Calculations with WC in GPAW gave the Fermi velocity and density of states near the Fermi level shown here. The set covers 8 crystals with the rock-salt structure. The input structures had been relaxed with r2SCAN first. The mean atomic mass is not a calculated result. It follows from the formula.

\begin{tabular}{lrrr}
\hline
crystal & mean Fermi velocity (×10⁵ m/s) & DOS within 0.2 eV of the Fermi level (states/eV per atom) & mean atomic mass (u) \\
\hline
VC & 4.65 & 0.57 & 31.5 \\
GeC & 7.17 & 0.42 & 42.3 \\
BAs & 12.49 & 0.39 & 42.9 \\
ZrC & 5.57 & 0.15 & 51.6 \\
BeTe & 6.77 & 0.32 & 68.3 \\
InAs & 8.19 & 0.59 & 94.9 \\
SnAs & 14.58 & 0.33 & 96.8 \\
HgS & 5.52 & 0.47 & 116.3 \\
\hline
\end{tabular}

The mean atomic mass and the Fermi velocity show no clear relation in this table. GeC and BAs have nearly the same mean atomic mass, 42.3 u and 42.9 u. Their Fermi velocity differs clearly: 7.17 ×10⁵ m/s against 12.49 ×10⁵ m/s. The 3 crystals that contain arsenic have a mean Fermi velocity of 11.75 ×10⁵ m/s. The rest average 5.94 ×10⁵ m/s.